# Calculated electron affinity, surface energy, ionisation energy and band gap for films that contain phosphorus

For 13 films that contain phosphorus, electron affinity, surface energy, ionisation energy and band gap were calculated with LDA in Quantum ESPRESSO and are given in the table.

| crystal | crystal structure | film | electron affinity (eV) | surface energy (J/m²) | ionisation energy (eV) | band gap (eV) |
|---|---|---|---|---|---|---|
| AlGaPN(11-20) | P3m1 | 3.5 Å | 3.4 | 0.6 | 5.781 | 2.363 |
| Al3GaAsP3(11-20) | R3m | 3.9 Å | 4.0 | 0.8 | 5.989 | 1.958 |
| GaIn2P3(100) | Imm2 | 4.0 Å | 3.9 | 0.7 | 5.575 | 1.649 |
| Al2Ga3P5(010) | Cm | 7.7 Å | 4.5 | 1.0 | 5.677 | 1.148 |
| AlIn4As2P3(11-20) | R3m | 8.2 Å | 4.2 | 0.7 | 5.360 | 1.146 |
| AlIn2As2P(010) | Cm | 8.3 Å | 4.2 | 0.8 | 5.364 | 1.139 |
| Al3In2As3P2(11-20) | R3m | 8.1 Å | 4.4 | 0.8 | 5.468 | 1.101 |
| BaCuP(11-20) | P6_3/mmc | 4.1 Å | 2.3 | 0.8 | 3.015 | 0.734 |
| GaBP2(11-20) | R3m | 7.0 Å | 4.9 | 0.9 | 5.572 | 0.704 |
| Al2In3AsP4(11-20) | R3m | 6.1 Å | 5.0 | 0.9 | 5.562 | 0.534 |
| Al2In2As3P(010) | Cm | 6.1 Å | 5.0 | 0.8 | 5.408 | 0.368 |
| AlGa2P3(11-20) | P3m1 | 5.7 Å | 5.4 | 1.1 | 5.666 | 0.310 |
| In3As2P(100) | C2 | 6.3 Å | 4.9 | 0.7 | 5.136 | 0.284 |

In most pairs of crystals, the one with the larger electron affinity had the smaller band gap. The comparison of Al2Ga3P5(010) with BaCuP(11-20) ran the other way. With 4.5 eV against 2.3 eV, Al2Ga3P5(010) had the larger electron affinity, yet its band gap of 1.148 eV was larger than the 0.734 eV of BaCuP(11-20).

A further case was recorded for Al2In3AsP4(11-20) and In3As2P(100). Of the two, Al2In3AsP4(11-20) had the larger electron affinity, at 5.0 eV against 4.9 eV. Its band gap, however, was larger: 0.534 eV for Al2In3AsP4(11-20) against 0.284 eV for In3As2P(100). The band gap ranged from 0.284 eV for In3As2P(100) to 2.363 eV for AlGaPN(11-20).